## Table of work function and density of states near the Fermi level: films with (100) faces

Below are work function and density of states near the Fermi level for 8 films with (100) faces. The values come from rVV10 calculations run in VASP 6.6.1. Geometries were taken from r2SCAN relaxations done before these calculations.

```
crystal         crystal structure    film  work function (eV)  DOS within 0.2 eV of the Fermi level (states/eV per atom)
RuB2(100)                    Pmmn   5.7 Å               5.223                                                      0.367
NiPtSi2(100)               Pmn2_1   7.0 Å               5.007                                                      0.434
NbWSi2Ge2(100)               C2/m  16.3 Å               4.356                                                      0.460
WGe2(100)                  I4/mmm   8.3 Å               4.873                                                      0.520
HfSi(100)                    Pnma  13.7 Å               3.206                                                      0.556
ThOs2Si2(100)              I4/mmm   8.4 Å               4.470                                                      0.714
TiSi(100)                    Cmmm   7.2 Å               4.079                                                      0.717
Ta4W(100)                    I4/m  10.9 Å               4.285                                                      1.050
```

The table shows a tendency: a larger work function goes mostly with a lower density of states near the Fermi level. Against the trend, Ta4W(100) has a larger work function than HfSi(100), 4.285 eV against 3.206 eV, and a density of states near the Fermi level that is higher, 1.050 states/eV per atom against 0.556 states/eV per atom. Of all entries, Ta4W(100) shows the highest density of states near the Fermi level (1.050 states/eV per atom) and RuB2(100) the lowest (0.367 states/eV per atom).